This table summarises the lattice parameter a, lattice parameter b, density and Young's modulus of 8 crystals of space group Pm that contain carbon. Each value comes from a PBEsol calculation run in the unnamed code.

```
crystal     a (Å)   b (Å)  density (g/cm³)  Young's modulus (GPa)
Si7PbC8      5.47  3.1468            4.651                    371
HfSi7C8      5.44  3.1317            4.458                    313
Si5Ge3SnC3   6.15  3.5881            4.379                    153
Si5GeSnC5    5.76  3.2237            4.296                    259
Si5SnC6      5.48  3.1572            4.103                    377
Si6SnC       6.18  3.7492            3.306                    153
Si3CN4       4.56  2.7698            2.976                    242
Si7C         6.02  3.6089            2.524                    161
```

The Young's modulus and the lattice parameter a broadly move in opposite directions: crystals with a higher Young's modulus mostly show a smaller lattice parameter a. For Si5SnC6 and Si3CN4 the pattern is reversed: Si5SnC6 has the higher Young's modulus (377 GPa vs 242 GPa) but the larger lattice parameter a (5.48 Å vs 4.56 Å).